Data set: crystals with the zinc-blende structure and their elastic constant C11 and mean nearest-neighbour distance

This exercise uses calculated data for 7 crystals with the zinc-blende structure. The table gives elastic constant C11 and mean nearest-neighbour distance, obtained with SevenNet-l3i5+D3(BJ) in SevenNet.

| crystal | C11 (GPa) | mean nearest-neighbour distance (Å) |
|---|---|---|
| AlAs | 98.0 | 2.46 |
| BAs | 190.1 | 2.07 |
| BeSe | 121.2 | 2.22 |
| ZnSe | 82.3 | 2.45 |
| GaAs | 90.5 | 2.46 |
| HgSe | 55.6 | 2.68 |
| InAs | 74.5 | 2.65 |

Compare any two crystals in the table. In most cases, the one with the higher elastic constant C11 has the smaller mean nearest-neighbour distance. An exception to the trend: AlAs has a higher elastic constant C11 than ZnSe (98.0 GPa against 82.3 GPa), but a larger mean nearest-neighbour distance (2.46 Å against 2.45 Å). The mean nearest-neighbour distance ranges from 2.07 Å for BAs to 2.68 Å for HgSe. So HgSe has the largest value, and BAs has the smallest.